### Maximum zone-centre phonon frequency without LO shift and density of selected crystals of space group Cm that contain nitrogen

Using UPET 0.3.1 at the PET-OMat-S level, the maximum zone-centre phonon frequency without LO shift and density were obtained for 13 crystals of space group Cm that contain nitrogen. They are listed below.

\begin{tabular}{lrr}
\hline
crystal & max. phonon at Γ, no LO shift (cm⁻¹) & density (g/cm³) \\
\hline
YSc4AlN6 & 626.06 & 4.532 \\
Ti2Nb3VN6 & 639.82 & 6.869 \\
AlGa2As2N & 646.23 & 4.851 \\
Al4Ga4SbN7 & 764.41 & 4.872 \\
Y3Sc2Ga3N8 & 677.84 & 5.429 \\
Al2Ga6PN7 & 714.37 & 5.022 \\
Ga3Sb3As2N4 & 620.20 & 5.801 \\
Ga2B3P2N3 & 984.72 & 4.382 \\
AlB5P2N4 & 1350.45 & 2.561 \\
Sc2GaIn3N6 & 588.61 & 6.726 \\
Sc4Ga3N7 & 631.10 & 5.298 \\
Al2B2PN3 & 1334.25 & 2.800 \\
B5P4N & 891.77 & 3.036 \\
\hline
\end{tabular}

- On the whole, the density is lower where the maximum zone-centre phonon frequency without LO shift is higher.
- Compare Y3Sc2Ga3N8 with YSc4AlN6: the maximum zone-centre phonon frequency without LO shift is 677.84 cm⁻¹ and 626.06 cm⁻¹ respectively, so Y3Sc2Ga3N8 has the higher maximum zone-centre phonon frequency without LO shift, yet its density is higher (5.429 g/cm³ against 4.532 g/cm³).
- Of all the entries, Ti2Nb3VN6 has the highest density, at 6.869 g/cm³. The lowest is that of AlB5P2N4, at 2.561 g/cm³.